**Calculated distance to the site's neighbours and change in volume per atom of point defects in crystals that contain selenium**

The table below gives the distance to the site's neighbours and change in volume per atom of 13 point defects in crystals that contain selenium. All values were obtained from rVV10 calculations carried out in the unnamed code.

```
crystal    crystal structure                      defect  mean distance to neighbours (Å)  change in volume (%)
ZrSe3                 P2_1/m                    16.7% Bi                            3.111                   4.1
Bi3Se4                  R-3m  Ge-doped, cell of 28 atoms                            2.998                  -1.2
Bi4Se3                  R-3m  Ge-doped, cell of 28 atoms                            2.972                  -1.5
HfSe2              CdI2 type                      25% Te                            2.816                   3.5
Mo2TeSeS2               P3m1                     11.1% I                            2.810                  -0.1
PdSe2                   Pa-3                    6.25% Bi                            2.763                   1.7
GaSe                P6_3/mmc  Bi-doped, cell of 32 atoms                            2.746                   1.8
Mo2Te3Se                P3m1                      25% Cl                            2.668                  -0.2
InSe                P6_3/mmc  Rh-doped, cell of 32 atoms                            2.656                  -3.5
WMoSe4                 P-6m2  Ga-doped, cell of 24 atoms                            2.627                   2.3
W4Te3Se5                  Cm  Ta-doped, cell of 24 atoms                            2.620                   0.6
MoSe2               P6_3/mmc  Pt-doped, cell of 24 atoms                            2.604                   1.9
Se                    P3_121                     3.7% Cu                            2.469                  -2.5
```

The change in volume per atom gives no useful indication of the distance to the site's neighbours for the crystals listed here. ZrSe3 with 16.7% Bi shows the largest distance to the site's neighbours (3.111 Å) and Se with 3.7% Cu the smallest (2.469 Å).